The table lists formation energy, band gap and density for 6 crystals that contain beryllium. All values were calculated with optB86b-vdW in VASP 6.6.1.

\begin{tabular}{lrrr}
\hline
crystal & formation energy (eV/atom) & band gap (eV) & density (g/cm³) \\
\hline
Be2SiSnP4 (I-4) & -0.32 & 0.9 & 3.28 \\
BeCdSeS (P3m1) & -0.65 & 0.9 & 4.60 \\
BeS (NiAs type) & -0.75 & 1.5 & 2.76 \\
BeS (P-3m1) & -1.11 & 3.6 & 2.17 \\
BeS (wurtzite) & -1.24 & 3.7 & 2.36 \\
BeS (zinc blende) & -1.24 & 3.1 & 2.36 \\
\hline
\end{tabular}

Look at formation energy and band gap side by side. A higher formation energy usually comes with a smaller band gap. Not every crystal fits. BeS (P-3m1) has a higher formation energy than BeS (zinc blende) (−1.11 eV/atom against −1.24 eV/atom), but a larger band gap (3.6 eV against 3.1 eV).